# Surface energy and minimum direct gap of films with (110) faces that contain hydrogen

We calculated the surface energy and minimum direct gap of 7 films with (110) faces that contain hydrogen with r2SCAN, using GPAW 26.7.0, and the results are collected in the following table.

```
crystal        crystal structure    film  surface energy (J/m²)  minimum direct gap (eV)
SrCaOsH6(110)              F-43m  10.4 Å                    0.8                      2.3
SrH2(110)               fluorite   8.3 Å                    0.5                      2.1
NaLiSiH6(110)              F-43m   5.0 Å                    0.4                      2.8
Na2PtH6(110)               Fm-3m   7.7 Å                    0.3                      4.2
H4BrN(110)                 P-43m  14.0 Å                    0.2                      4.4
CsH(110)               CsCl type   7.9 Å                    0.2                      3.2
NaHS(110)                 P2_1/m   8.7 Å                    0.2                      3.9
```

The largest minimum direct gap in the table is that of H4BrN(110), at 4.4 eV, whereas SrH2(110), at 2.1 eV, has the smallest. For most of the crystals, a higher surface energy goes together with a smaller minimum direct gap. Not all crystals follow this pattern. The surface energy is higher for Na2PtH6(110) (0.3 J/m²) than for CsH(110) (0.2 J/m²), whereas the minimum direct gap of Na2PtH6(110) (4.2 eV) is larger than that of CsH(110) (3.2 eV).